This table gives calculated density, band gap and lattice parameter a for 12 crystals of space group P2_1 that contain phosphorus. The method is PBE, and the calculations were done in VASP.

```
crystal    density (g/cm³)  band gap (eV)  a (Å)
AlPO4                2.080            5.5   5.10
CsPH2O4              3.078            5.1   4.95
Al2GaPN2             3.707            2.6   5.86
CsBiP2Se6            4.529            1.9   7.23
RbBiP2Se6            4.504            1.9   7.14
KBiP2Se6             4.438            1.8   7.07
NaBiP2Se6            4.747            1.7   7.05
GaOs2P              13.801            0.2   4.85
GaFe2P               7.415            0.0   4.57
Ni2SbPS2             5.742            0.0   5.78
GaRu2P               8.996            0.0   4.78
Ni2AsPS2             5.342            0.0   5.63
```

Crystals with a larger band gap tend to have a lower density. GaOs2P and Ni2SbPS2 go against this. Although GaOs2P has the larger band gap of the two (0.2 eV and 0.0 eV), its density of 13.801 g/cm³ is higher than the 5.742 g/cm³ of Ni2SbPS2.